### Results: mean nearest-neighbour distance, elastic constant C12, maximum zone-centre phonon frequency without LO shift and density for crystals that contain nickel

The table below lists the mean nearest-neighbour distance, elastic constant C12, maximum zone-centre phonon frequency without LO shift and density of 9 crystals that contain nickel, which I calculated with CHGNet 0.3.0 in the chgnet package.

| crystal | structure | mean nearest-neighbour distance (Å) | C12 (GPa) | max. phonon at Γ, no LO shift (cm⁻¹) | density (g/cm³) |
|---|---|---|---|---|---|
| Mg2Ni | antifluorite | 2.654 | 31.2 | 234.04 | 3.1 |
| NiSi2 | fluorite | 2.337 | 115.7 | 56.12 | 4.9 |
| Ti2CdNiO6 | R3 | 1.947 | 129.1 | 614.84 | 5.4 |
| AlNi | CsCl type | 2.500 | 154.9 | 144.64 | 5.9 |
| Ni3Cu2SbO8 | R-3m | 1.971 | 88.1 | 501.59 | 6.0 |
| Ba2VNiO6 | P4/mmm | 2.102 | 109.8 | 618.81 | 6.1 |
| CdNiO2 | R-3m | 2.208 | 115.3 | 397.90 | 7.3 |
| Ni3Si | Cu3Au type | 2.472 | 196.4 | 246.97 | 7.9 |
| FeNi | P4/mmm | 2.486 | 43.7 | 154.76 | 8.5 |

Of all entries, Ni3Si comes out with the highest elastic constant C12 (196.4 GPa). The lowest elastic constant C12 is that of Mg2Ni, at 31.2 GPa. I see no clear relation between mean nearest-neighbour distance and elastic constant C12 in this table. AlNi and FeNi have nearly the same mean nearest-neighbour distance (2.500 Å and 2.486 Å) but clearly different elastic constants C12: 154.9 GPa and 43.7 GPa.